# Minimum direct gap, mean nearest-neighbour distance and density across a set of crystals of space group C2/m

The values in this table were calculated, not taken from elsewhere: minimum direct gap, mean nearest-neighbour distance and density for 6 crystals of space group C2/m, from r2SCAN+D3(BJ)-ATM runs in the unnamed plane-wave code. Unlike the other columns, the mean atomic mass came from the formula alone.

| crystal | minimum direct gap (eV) | mean nearest-neighbour distance (Å) | density (g/cm³) | mean atomic mass (u) |
|---|---|---|---|---|
| W2SeS3 | 1.724 | 2.42 | 7.95 | 90.5 |
| Sn2O3 | 2.265 | 2.07 | 5.95 | 57.1 |
| Sn3Se4S2 | 1.387 | 2.63 | 5.32 | 81.8 |
| Sc4InN5 | 1.665 | 2.22 | 5.25 | 36.5 |
| Mg4Zn3O7 | 3.734 | 2.09 | 5.11 | 29.0 |
| V2O5 | 1.792 | 1.79 | 3.66 | 26.0 |

Crystals with a higher mean atomic mass mostly had a larger mean nearest-neighbour distance as well. This did not hold for W2SeS3 compared with Sn3Se4S2. With a higher mean atomic mass of 90.5 u against 81.8 u, W2SeS3 still had a smaller mean nearest-neighbour distance, 2.42 Å against 2.63 Å.